## Table of lattice parameter b and Young's modulus for crystals of space group P-1

The table covers 13 crystals of space group P-1. Their lattice parameter b and Young's modulus were obtained from calculations with PBEsol in the unnamed plane-wave code. Unlike the other columns, the mean atomic mass does not come from the calculations but from the formula.

```
crystal     b (Å)  Young's modulus (GPa)  mean atomic mass (u)
TaNbW2Si8   6.453                    401                    72
TaW12Mo     5.238                    385                   177
SiGe2SnO8   5.303                    331                    35
ZrGe2SnO8   4.939                    314                    40
Al2SiO5     7.141                    301                    20
SiGeSn2O8   5.371                    298                    39
ZrSiGeSnO8  5.387                    292                    37
Zr2SiSnO8   5.518                    268                    38
TiTa8NbMo2  5.382                    179                   148
ZrTa8Nb     5.493                    140                   163
NaLi3PbO4   6.264                     97                    35
RbKAs2F12   5.003                     16                    31
KTlAs2F12   5.001                     16                    39
```

There is no clear relation between Young's modulus and mean atomic mass in this table. Crystals that contain silicon, 6 in total, average 315 GPa in Young's modulus. The remaining crystals average 164 GPa.

These calculations do not show whether all of these crystals can be made. Some exist only on paper.